Calculated substitution energy and distance to the site's neighbours for germanium-doped crystals

MACE-MPA-0 calculations in MACE 0.3.16 supply the substitution energy and distance to the site's neighbours for the 10 germanium-doped crystals of this table.

| crystal | crystal structure | defect | substitution energy (eV) | mean distance to neighbours (Å) |
|---|---|---|---|---|
| ZnCuAgSiTe4 | I-4 | Ge-doped, cell of 32 atoms | -0.03 | 2.6823 |
| Al2CuS4 | – | Ge-doped, sheet, cell of 28 atoms | 2.65 | 2.5065 |
| GaAlN2 | P3m1 | Ge-doped, cell of 48 atoms | 2.93 | 1.9170 |
| SnP | rock salt | Ge-doped, cell of 32 atoms | 0.41 | 2.8282 |
| Ga2SbAs | Pmm2 | Ge-doped, cell of 24 atoms | 0.72 | 2.4749 |
| AlInP2 | P-4m2 | Ge-doped, cell of 32 atoms | 1.65 | 2.4278 |
| AlGa2In3N6 | Cm | Ge-doped, cell of 36 atoms | 0.66 | 1.9208 |
| BaCaSb4 | Pm | Ge-doped, cell of 24 atoms | 0.23 | 2.8221 |
| AlN | wurtzite | Ge-doped, cell of 48 atoms | 3.04 | 1.9017 |
| Si3N4 | Fd-3m | Ge-doped, cell of 28 atoms | 2.78 | 1.9676 |

The substitution energy ranges from -0.03 eV for Ge-doped ZnCuAgSiTe4 to 3.04 eV for Ge-doped AlN. As a rule, the distance to the site's neighbours is smaller where the substitution energy is higher, with some exceptions. Compared with Ge-doped AlGa2In3N6, Ge-doped Al2CuS4 has the higher substitution energy (2.65 eV against 0.66 eV) and still the larger distance to the site's neighbours (2.5065 Å against 1.9208 Å). For the 4 crystals that contain nitrogen, the mean substitution energy comes to 2.35 eV. For the others it comes to 0.94 eV.

Each defect is neutral, and its energy is for atoms exchanged with the pure elements.